The table below gives band gap, density and volume per atom for 8 crystals that contain molybdenum, calculated with r2SCAN+D3(BJ)-ATM using the unnamed code. The mean atomic mass in the table is not a result of the calculations. It follows directly from the formula.

```
crystal	band gap (eV)	mean atomic mass (u)	density (g/cm³)	volume per atom (Å³)
MoB (Cmcm)	0.00	53.4	8.661	10.23
TaWMo2N4 (Pmm2)	0.00	76.6	12.431	10.23
W2MoSi6 (C222)	0.00	70.2	8.832	13.21
TaWMo2P4 (Pmm2)	0.00	85.1	9.654	14.63
Mo4Te3Se5 (Pm)	0.90	96.8	7.060	22.77
WMoSeS3 (P3m1)	1.04	75.8	6.700	18.79
MoSeS (Pnma)	1.06	69.0	5.846	19.60
WMoSe4 (P-6m2)	1.07	99.3	7.929	20.79
```

The mean band gap is 1.02 eV among the 4 crystals that contain selenium and 0.00 eV among the others. As a rule, the band gap is larger where the volume per atom is larger. This is a tendency, not a strict law. Mo4Te3Se5 and MoSeS go against this tendency. Mo4Te3Se5 has the larger volume per atom of the two (22.77 Å³ against 19.60 Å³), yet its band gap (0.90 eV) is smaller than that of MoSeS (1.06 eV).